# Band gap on the k-point mesh and maximum atomic spin moment of crystals that contain fluorine: calculated values

In the table that follows, 12 crystals that contain fluorine are listed together with their band gap on the k-point mesh and maximum atomic spin moment. These values were not measured but calculated, with r2SCAN in VASP. All structures used here had first been relaxed with PBE+U. A gap below 0.1 eV counts as zero.

| crystal | structure | gap on the k-point mesh (eV) | max. spin moment of an atom (μB) |
|---|---|---|---|
| Mn3SbF12 | Im-3m | 0.0 | 4.4 |
| LiFeNiF6 | P321 | 1.7 | 4.3 |
| RbZnFeF6 | Imma | 2.1 | 4.3 |
| RbKMnF5 | C2/m | 0.0 | 3.8 |
| Cs2Fe3SnF12 | R-3m | 0.2 | 3.7 |
| CoNiF5 | C2/c | 0.6 | 3.2 |
| Cr2CuF7 | C2/c | 0.7 | 2.9 |
| InCoCu2F7 | Imma | 0.4 | 2.8 |
| Cr4Cd2O9F2 | C2/m | 0.0 | 2.7 |
| SrLiNiF6 | P-31c | 1.0 | 2.2 |
| TlNi5F12 | Cmmm | 0.0 | 1.8 |
| NbNiO2F2 | C2/c | 0.2 | 1.1 |

The mean band gap on the k-point mesh was 1.3 eV for the 3 crystals that contain iron and 0.3 eV for the others. The maximum atomic spin moment and the band gap on the k-point mesh did not show any clear connection here.